The table below lists the maximum atomic spin moment and density of states near the Fermi level of 8 point defects in crystals that contain copper, calculated with LDA in SIESTA. Note the two steps: the structures were relaxed with PBE, and the properties were calculated afterwards with a different method.

```
crystal	crystal structure	defect	max. spin moment of an atom (μB)	DOS within 0.4 eV of the Fermi level (states/eV per atom)
Cu3Pt2Ir	P3m1	25% Ga	0.0	0.77
Al2CoCu	P4/mmm	Cu-on-Co antisite, cell of 32 atoms	0.0	0.41
TiAl4Cu	P4/nmm	V-doped, cell of 24 atoms	0.0	0.68
Co2NiCu3	P-3m1	12.5% Pd	1.6	0.91
CoNiCu2	Cm	Ir-doped, cell of 24 atoms	1.7	1.05
CuS2	Pa-3	Mn-doped, cell of 24 atoms	1.8	0.54
Ti2CuS4	spinel	Fe-doped, cell of 28 atoms	2.8	0.60
FeCuIr4Se8	F-43m	Se vacancy (next to 1 Cu and 3 Ir), cell of 27 atoms	3.2	0.54
```

For these crystals, knowing the density of states near the Fermi level tells you little about the maximum atomic spin moment.